Calculated lattice parameter b and maximum zone-centre phonon frequency without LO shift of crystals of space group Cmmm

For 7 crystals of space group Cmmm, the lattice parameter b and maximum zone-centre phonon frequency without LO shift were calculated in the unnamed plane-wave code at the PBE+D3(BJ) level and are listed in the table.

\begin{tabular}{lrr}
\hline
crystal & b (Å) & max. phonon at Γ, no LO shift (cm⁻¹) \\
\hline
InAuF4 & 8.13 & 445.1 \\
AlAuF4 & 8.06 & 614.9 \\
GaAuF4 & 8.05 & 510.0 \\
AuBiCl4 & 9.79 & 269.0 \\
LiBiBr2Cl2 & 9.87 & 263.1 \\
AuBiBr4 & 10.20 & 172.6 \\
ScAuF4 & 8.14 & 491.4 \\
\hline
\end{tabular}

Of all entries, AlAuF4 reaches the highest maximum zone-centre phonon frequency without LO shift with 614.9 cm⁻¹, while AuBiBr4 stays at 172.6 cm⁻¹, the lowest value listed. Sorting by lattice parameter b roughly reverses the order by maximum zone-centre phonon frequency without LO shift: a larger lattice parameter b mostly goes with a lower maximum zone-centre phonon frequency without LO shift. AlAuF4 goes against this tendency. Its lattice parameter b is larger than that of GaAuF4 (8.06 Å against 8.05 Å), yet its maximum zone-centre phonon frequency without LO shift is higher (614.9 cm⁻¹ against 510.0 cm⁻¹).